**Crystals of space group R-3m: band gaps**

We calculated the band gaps of 6 crystals of space group R-3m. The method was PBEsol, and the program was Quantum ESPRESSO 7.5. The mean atomic mass is derived from the formula of each crystal. It is not an output of the calculations.

<table>
<tr><th>crystal</th><th>band gap (eV)</th><th>mean atomic mass (u)</th></tr>
<tr><td>Mn2ZnNi4Si</td><td>0.00</td><td>54.8</td></tr>
<tr><td>Hf3Ge3N8</td><td>0.00</td><td>61.8</td></tr>
<tr><td>Ga3In2N5</td><td>0.35</td><td>50.9</td></tr>
<tr><td>Sr3Zr2Nb2O12</td><td>2.22</td><td>43.3</td></tr>
<tr><td>PdRu</td><td>0.00</td><td>103.7</td></tr>
<tr><td>Si7Ge</td><td>0.23</td><td>33.7</td></tr>
</table>

In this table, the band gap mostly falls as the mean atomic mass rises. A few crystals may depart from this. The trend does not hold for Ga3In2N5 and Si7Ge. Ga3In2N5 has a higher mean atomic mass than Si7Ge (50.9 u and 33.7 u). Its band gap of 0.35 eV is still larger than the 0.23 eV of Si7Ge.